### A table of band gaps for crystals that contain selenium

For this part of the report we calculated the band gaps of 9 crystals that contain selenium using HSE06@PBE in GPAW 26.7.0, and the results are collected in the table. All crystal structures come from an earlier relaxation with r2SCAN. We did not need any calculation for the mean atomic mass, because it comes straight from the formula.

```
crystal     structure  mean atomic mass (u)  band gap (eV)
MgZnSe2            Cm                    62           2.94
Mg3CdSeS3        Amm2                    45           2.87
Sn2SeO3          R-3m                    61           2.63
Sn4TeSeS6          C2                    73           2.35
MgZn2TeSe2     Cmc2_1                    73           1.94
LuAgSeS        I4_1md                    98           1.72
MgCd6Te6Se         Cm                   110           1.47
Cd2PbTe2Se         Cm                   128           1.33
RuSe2            Pa-3                    86           1.17
```

Crystals with a higher mean atomic mass mostly have a smaller band gap. This does not hold for MgCd6Te6Se and RuSe2, though: the mean atomic mass of MgCd6Te6Se is higher (110 u compared with 86 u), yet its band gap is larger than that of RuSe2 (1.47 eV compared with 1.17 eV). MgZnSe2 comes out with the largest band gap in the table, 2.94 eV, while RuSe2 has the smallest, 1.17 eV.